In the table below, 10 vanadium vacancies are listed together with their outward shift of the neighbours and maximum shift of a host atom, which were calculated with PBEsol using Quantum ESPRESSO.

<table>
<tr><th>crystal</th><th>crystal structure</th><th>defect</th><th>mean outward shift of neighbours (Å)</th><th>max. shift of a host atom (Å)</th></tr>
<tr><td>YVO4</td><td>I4_1/amd</td><td>V vacancy, cell of 35 atoms</td><td>−0.45</td><td>1.740</td></tr>
<tr><td>V2O5</td><td>Pmmn</td><td>V vacancy, cell of 27 atoms</td><td>−0.25</td><td>1.631</td></tr>
<tr><td>TaV2</td><td>cubic Laves</td><td>V vacancy, cell of 23 atoms</td><td>−0.15</td><td>0.170</td></tr>
<tr><td>VC</td><td>rock salt</td><td>V vacancy, cell of 31 atoms</td><td>−0.01</td><td>0.049</td></tr>
<tr><td>V3Si</td><td>Pm-3n</td><td>V vacancy, cell of 31 atoms</td><td>0.01</td><td>0.179</td></tr>
<tr><td>VMnC2</td><td>P-6m2</td><td>V vacancy, cell of 35 atoms</td><td>0.05</td><td>0.056</td></tr>
<tr><td>VSiC2</td><td>P3m1</td><td>V vacancy (site 1 of 2), cell of 31 atoms</td><td>0.08</td><td>0.137</td></tr>
<tr><td>VO2</td><td>P4_2/mnm</td><td>V vacancy, cell of 23 atoms</td><td>0.12</td><td>0.294</td></tr>
<tr><td>VAlC2</td><td>P6_3mc</td><td>V vacancy, cell of 31 atoms</td><td>0.23</td><td>0.455</td></tr>
<tr><td>VTlAgF6</td><td>F-43m</td><td>V vacancy, cell of 35 atoms</td><td>0.33</td><td>0.772</td></tr>
</table>

The values of the maximum shift of a host atom and of the outward shift of the neighbours show no evident relation to each other in this table. Averaged over the 3 crystals that contain oxygen, the outward shift of the neighbours is −0.19 Å, and averaged over the others, 0.08 Å.